## Computed distance to the site's neighbours and density of states near the Fermi level for point defects in crystals that contain aluminium

The 16 point defects in crystals that contain aluminium in the table were treated with LDA in VASP 6.6.1, and their distance to the site's neighbours and density of states near the Fermi level are given as calculated.

```
crystal    crystal structure                                                               defect  mean distance to neighbours (Å)  DOS within 0.4 eV of the Fermi level (states/eV per atom)
Al5BP2N4                P3m1                                           Se-doped, cell of 48 atoms                           2.1182                                                       0.12
HfAlN                 Pmn2_1                                                                25% C                           1.9884                                                       0.18
LiAlPI                   R3m                                           Mg-doped, cell of 28 atoms                           2.4843                                                       0.19
Ta3AlC2             P6_3/mmc                                           Ga-doped, cell of 48 atoms                           2.9381                                                       0.20
AlInSbN                  R3m                                           Si-doped, cell of 28 atoms                           2.3617                                                       0.22
Al3InC3                P-6m2                                                              8.33% N                           2.0445                                                       0.22
Al2Cu              CdI2 type                                                               25% Zn                           2.6939                                                       0.30
Al6NiRu                P-6m2                                           Ag-doped, cell of 32 atoms                           2.6958                                                       0.33
Li2AlAg                F-43m                                           Zn-doped, cell of 32 atoms                           2.6403                                                       0.33
TiTaAl6                 Cmmm  Cd-doped, +1.5% biaxial strain in the (001) plane, cell of 32 atoms                           2.8528                                                       0.35
Al8Co3Ir5               Amm2                                                               20% Pd                           2.5794                                                       0.37
Al8Cu3Ru                C222                                           Zn-doped, cell of 36 atoms                           2.5933                                                       0.39
HfAl2W3C2               P3m1                                           Fe-doped, cell of 32 atoms                           2.8786                                                       0.45
Al10CoMo                 R-3                                           Ga-doped, cell of 48 atoms                           2.7938                                                       0.47
Ti2AlC              P6_3/mmc                                                               25% Zn                           2.9108                                                       0.49
Hf2Al3Au                R-3m                                                               25% Zr                           3.0957                                                       0.64
```

Among these crystals, the density of states near the Fermi level is highest for Hf2Al3Au with 25% Zr (0.64 states/eV per atom) and lowest for Se-doped Al5BP2N4 (0.12 states/eV per atom). Crystals with a higher density of states near the Fermi level tend to have a larger distance to the site's neighbours as well.

The trend does not hold for Zn-doped Al8Cu3Ru relative to Ga-doped Ta3AlC2. The density of states near the Fermi level is higher for Zn-doped Al8Cu3Ru (0.39 states/eV per atom) than for Ga-doped Ta3AlC2 (0.20 states/eV per atom), while the distance to the site's neighbours is smaller for Zn-doped Al8Cu3Ru (2.5933 Å) than for Ga-doped Ta3AlC2 (2.9381 Å). Averaged over the 3 crystals that contain nitrogen, the density of states near the Fermi level is 0.17 states/eV per atom, against 0.36 states/eV per atom for the rest.